Calculated lattice parameter a, effective electron mass, transverse speed of sound and longitudinal speed of sound for crystals of space group F-43m that contain fluorine

Below are 8 crystals of space group F-43m that contain fluorine with their lattice parameter a, effective electron mass, transverse speed of sound and longitudinal speed of sound. All values were calculated in VASP 6.6.1 at the PBE level.

```
crystal      a (Å)  electron mass (mₑ)  transverse speed of sound (km/s)  longitudinal speed of sound (km/s)
CsRbGeF6     8.987                 0.7                               1.3                                 2.5
CsKGaAgF6    8.832                 0.5                               1.5                                 3.6
KAgSnF6      8.884                 0.5                               1.5                                 3.6
KAgGeF6      8.566                 0.5                               1.6                                 3.8
KAgSiF6      8.377                 0.6                               1.7                                 4.0
KNaGeF6      8.289                 0.7                               2.4                                 4.4
Sc2ZnN2F2    9.087                 0.2                               3.1                                 6.1
MgSc4ZnN4F4  9.063                 0.4                               3.4                                 6.5
```

Sc2ZnN2F2 has the largest lattice parameter a, at 9.087 Å. KNaGeF6 has the smallest, at 8.289 Å. Where the lattice parameter a is larger, the effective electron mass tends to be smaller.

Against the trend, CsRbGeF6 has an effective electron mass of 0.7 mₑ, larger than the 0.5 mₑ of KAgGeF6, even though its lattice parameter a of 8.987 Å is larger than the 8.566 Å of KAgGeF6. Split by whether they contain potassium: 5 crystals do, with a mean lattice parameter a of 8.590 Å, and the rest average 9.046 Å.